## The volume per atom, band gap, density and lattice parameter b of crystals of space group Pm, calculated

This table holds volume per atom, band gap, density and lattice parameter b of 18 crystals of space group Pm, all worked out by calculation in CP2K 2026.2 with PBE+D4. These calculations say nothing about whether each crystal can be made. Some have only ever existed on paper.

| crystal | volume per atom (Å³) | band gap (eV) | density (g/cm³) | b (Å) |
|---|---|---|---|---|
| Al2GaInN4 | 11.9 | 1.69 | 5.1 | 3.2227 |
| Al7GaAs8 | 22.9 | 1.48 | 3.9 | 4.0174 |
| Sb4TeSeS2I4 | 31.2 | 1.07 | 5.6 | 4.1429 |
| Ga3InAs2P2 | 22.9 | 0.66 | 4.9 | 4.0149 |
| Al4Sb2AsP | 25.1 | 0.65 | 3.8 | 4.1428 |
| Cd3HgS4 | 25.8 | 0.65 | 5.4 | 4.1825 |
| ZnCd3Te2Se2 | 30.2 | 0.39 | 5.6 | 4.3912 |
| Cd10Te8SeS | 33.3 | 0.34 | 5.6 | 4.5568 |
| Al3GaSb2AsP | 25.1 | 0.34 | 4.1 | 4.1411 |
| Al2GaInSb4 | 30.5 | 0.23 | 4.9 | 4.4045 |
| KLaAl2As2 | 31.0 | 0.22 | 3.4 | 4.0486 |
| RbLaAl2As2 | 32.6 | 0.20 | 3.6 | 4.0564 |
| GaInSbP | 27.2 | 0.00 | 5.1 | 4.2387 |
| Bi2Sb2Te3Se3 | 30.3 | 0.00 | 7.0 | 4.2363 |
| GaSb7As8 | 24.6 | 0.00 | 6.4 | 4.0237 |
| GaInSbN | 21.8 | 0.00 | 6.1 | 3.2883 |
| In6As5P | 28.3 | 0.00 | 5.3 | 4.3139 |
| GaInSbAs | 28.8 | 0.00 | 5.5 | 4.3254 |

Crystals with a larger volume per atom mostly have a larger lattice parameter b as well. RbLaAl2As2 and In6As5P are an exception. The volume per atom of RbLaAl2As2, 32.6 Å³, exceeds that of In6As5P, 28.3 Å³, yet the lattice parameter b of RbLaAl2As2 is smaller: 4.0564 Å against 4.3139 Å. A further exception is KLaAl2As2 against GaInSbP. Its volume per atom is larger, 31.0 Å³ to 27.2 Å³, but its lattice parameter b, 4.0486 Å, is smaller than the 4.2387 Å of GaInSbP. Mean lattice parameter b: 4.3768 Å for the 3 crystals that contain cadmium, 4.0412 Å for the rest. The smallest lattice parameter b is that of Al2GaInN4, 3.2227 Å. The largest is that of Cd10Te8SeS, 4.5568 Å. GaInSbN 3.2883 Å, GaInSbP 4.2387 Å, GaInSbAs 4.3254 Å: with one element going down the group, the lattice parameter b increases each time.